This report covers 9 films with (001) faces that contain oxygen. For each of them I calculated the minimum direct gap and ionisation energy with MS2 in VASP, and the table gives the values. The starting point was a set of structures relaxed earlier with PBEsol.

```
crystal,crystal structure,film,minimum direct gap (eV),ionisation energy (eV)
SiO2(001),P4_12_12,8.8 Å,4.02,8.242
RbTcO4(001),I4_1/a,9.8 Å,3.83,7.690
Si5S2O8(001),–,"9 Å, S at the surface",3.39,7.314
WPbO4(001),I4_1/a,8.9 Å,3.20,7.058
MgZnO2(001),–,"11 Å, Zn at the surface",3.04,4.466
MgTa2O6(001),P4_2/mnm,18.4 Å,2.90,7.618
HfTiO4(001),P2_1,15.1 Å,2.88,4.478
Si5Se2O8(001),–,"9 Å, Se at the surface",2.87,6.717
ZnO(001),rock salt,10.7 Å,2.36,5.154
```

I find the largest minimum direct gap for SiO2(001), at 4.02 eV, and the smallest minimum direct gap for ZnO(001), at 2.36 eV. I see a general tendency for a larger minimum direct gap to go with a higher ionisation energy. The trend fails for MgZnO2(001) and Si5Se2O8(001). MgZnO2(001) leads in minimum direct gap, 3.04 eV to 2.87 eV, and yet its ionisation energy of 4.466 eV is lower than the 6.717 eV of Si5Se2O8(001). I compared MgTa2O6(001) and HfTiO4(001), whose minimum direct gap is almost the same at 2.90 eV and 2.88 eV. Their ionisation energy, however, is clearly different, 7.618 eV for the first and 4.478 eV for the second.